## Calculated density of states near the Fermi level and work function for films that contain platinum

Below are the density of states near the Fermi level and work function of 18 films that contain platinum. Each value comes from a PBE calculation carried out in CP2K 2026.2. The crystal structures had been relaxed beforehand with a different method, PBEsol.

```
crystal,crystal structure,film,DOS within 0.2 eV of the Fermi level (states/eV per atom),work function (eV)
BaPtSb(11-20),P-6m2,4.5 Å,0.894,3.39
PtPb(10-10),NiAs type,7.5 Å,0.599,3.96
MnPtSb(110),half-Heusler,4.3 Å,0.699,4.31
Ga3Pt2(0001),P-3m1,21.0 Å,0.222,4.41
CoPtO2(11-20),R-3m,7.0 Å,0.544,4.45
NiPtGe2(010),Pmc2_1,11.9 Å,0.536,4.57
PtTeSe(11-20),P3m1,9.8 Å,0.288,4.68
Pt2SiGe(100),Pmn2_1,5.4 Å,0.452,4.76
Al3Pt2(10-10),P-3m1,10.9 Å,0.284,4.78
Fe2PdPt(110),Pmmm,6.5 Å,0.811,4.82
Zn2PdPt(110),Pmmm,6.6 Å,0.352,4.87
Pt2Ge(10-10),P-62m,11.8 Å,0.311,4.97
Pt3Se4S2(010),C2/m,3.7 Å,0.370,4.98
PtSi(010),Pnma,3.6 Å,0.605,5.03
CuPtO2(110),Pmna,4.9 Å,0.633,5.08
AlPt3(101),I4/mcm,8.9 Å,0.868,5.21
TiPt3(111),–,"9 Å, Pt at the surface",0.490,5.31
PtRh(110),P4/mmm,9.6 Å,1.854,5.45
```

For these crystals, there is no evident connection between the work function and the density of states near the Fermi level.